# On the density of states near the Fermi level and formation energy of crystals that contain palladium

Here I collect 14 crystals that contain palladium together with their density of states near the Fermi level and formation energy. All values come from my own PBE calculations in SIESTA.

```
crystal                DOS within 0.2 eV of the Fermi level (states/eV per atom)  formation energy (eV/atom)
AuPd3 (R-3m)                                                               1.644                        0.00
CoNi2Pd3 (Amm2)                                                            1.531                        0.08
Fe2Pd (P-3m1)                                                              1.108                        0.05
HfPdSn (half-Heusler)                                                      0.731                       −0.03
FePd3 (Pmmm)                                                               0.727                       −0.11
Ni3PdSi2 (P-3m1)                                                           0.561                       −0.49
PdSiAs (half-Heusler)                                                      0.545                       −0.07
YPd2Sb2 (P4/nmm)                                                           0.503                       −0.67
PdBi (NiAs type)                                                           0.471                       −0.25
Co3PdSi4 (R3)                                                              0.441                       −0.48
ZnNi2PdSb4 (P2/m)                                                          0.398                       −0.16
Ni3PdSi4 (R3)                                                              0.360                       −0.36
Zn2PdPt (P4/mmm)                                                           0.306                       −0.57
PdPt3Si4 (I4mm)                                                            0.165                       −0.58
```

If I compare two crystals from the table, the one with the higher formation energy more often than not has the higher density of states near the Fermi level. Compare ZnNi2PdSb4 and Ni3PdSi2. The formation energy is −0.16 eV/atom for ZnNi2PdSb4 and −0.49 eV/atom for Ni3PdSi2, the density of states near the Fermi level 0.398 states/eV per atom and 0.561 states/eV per atom. Here the crystal with the higher formation energy has the lower density of states near the Fermi level, contrary to the trend. Of the crystals in the table, CoNi2Pd3 has the highest formation energy (0.08 eV/atom) and YPd2Sb2 the lowest (−0.67 eV/atom).